The table below lists the band gaps of 6 crystals of space group I-4m2 that contain nitrogen, calculated with vdW-DF-cx in SIESTA. Structural relaxation had been carried out beforehand using r2SCAN. The mean atomic mass was obtained from the formula and not from the calculations.

```
crystal,mean atomic mass (u),band gap (eV)
Al2In2BN5,36.4,1.180
ScAl2In2N5,39.9,1.221
Al2GaIn2N5,42.3,1.106
YAl2In2N5,44.3,0.986
La3Ti2N3O4,51.5,1.027
La3Ta2N3O4,73.7,0.000
```

The band gap ranges from 0.000 eV for La3Ta2N3O4 to 1.221 eV for ScAl2In2N5. The data indicate an inverse tendency: where the mean atomic mass is higher, the band gap is mostly smaller. An exception is ScAl2In2N5: its mean atomic mass (39.9 u) is higher than that of Al2In2BN5 (36.4 u), yet its band gap (1.221 eV) is larger than that of Al2In2BN5 (1.180 eV).